A table of work function and density of states near the Fermi level for films with (001) faces

We calculated the work function and density of states near the Fermi level of 13 films with (001) faces with PBE, using GPAW, and collected the results in the table.

| crystal | crystal structure | film | work function (eV) | DOS within 0.2 eV of the Fermi level (states/eV per atom) |
|---|---|---|---|---|
| Zr2Si3Ge(001) | C2/m | 14.9 Å | 4.207 | 0.242 |
| AgAu4(001) | – | 7 Å, Au at the surface | 4.968 | 0.274 |
| CoPtSi2(001) | P2_1 | 9.6 Å | 4.997 | 0.588 |
| Cu(001) | fcc | 7.2 Å | 4.527 | 0.357 |
| ZrVSi(001) | P4/nmm | 14.5 Å | 2.875 | 0.904 |
| AlCu5(001) | P2/m | 12.6 Å | 4.846 | 0.310 |
| Zr2TiC3(001) | Immm | 14.6 Å | 3.210 | 0.280 |
| Fe(001) | – | 10 Å, Fe at the surface | 3.879 | 1.160 |
| Zr3Nb2C5(001) | – | 12 Å, Nb at the surface | 3.811 | 0.181 |
| NbW2Mo(001) | – | 9 Å, Nb at the surface | 4.619 | 0.739 |
| CoMo2S4(001) | C2/m | 5.4 Å | 5.075 | 0.952 |
| InAuSn(001) | C2/m | 5.8 Å | 4.056 | 0.553 |
| Al2Cu(001) | C2/m | 18.0 Å | 4.128 | 0.352 |

Fe(001) has the highest density of states near the Fermi level, 1.160 states/eV per atom, and Zr3Nb2C5(001) the lowest, 0.181 states/eV per atom. The work function does not follow the density of states near the Fermi level in any clear way here.